Listed below are 10 films with (11-20) faces with their ionisation energy, band gap and electron affinity, as obtained from HSE06 calculations in the unnamed plane-wave code. The crystal structures were relaxed beforehand with r2SCAN.

```
crystal            crystal structure             film  ionisation energy (eV)  band gap (eV)  electron affinity (eV)
KYS2(11-20)                     R-3m            4.1 Å                     6.0            4.0                    1.96
Zn3Hg2SeS4(11-20)                R3m            5.9 Å                     6.5            2.6                    3.85
ScGaCu2O4(11-20)               P-3m1            7.7 Å                     4.9            2.3                    2.63
SnPbSe2(11-20)                  R-3m            4.3 Å                     5.0            1.8                    3.20
Si2GeSn(11-20)                   R3m  8.3 Å, H-capped                     4.9            1.8                    3.12
Hg3TeS2(11-20)                  P3m1            6.6 Å                     5.8            1.5                    4.26
In4CdSb4S(11-20)                 R3m            9.1 Å                     5.1            1.5                    3.62
ScInN2(11-20)                   R-3m           11.5 Å                     4.5            1.3                    3.24
MgMoN2(11-20)               P6_3/mmc            4.3 Å                     4.2            0.5                    3.65
Si5C3(11-20)                    P3m1            6.3 Å                     4.8            0.2                    4.62
```

A higher ionisation energy mostly goes with a larger band gap in this set. The tendency does not hold in every case. Compare Hg3TeS2(11-20) and ScGaCu2O4(11-20): the former has the higher ionisation energy (5.8 eV against 4.9 eV), but its band gap is smaller (1.5 eV against 2.3 eV). Averaged over the 4 crystals that contain sulfur, the ionisation energy is 5.8 eV. Over the others it is 4.7 eV.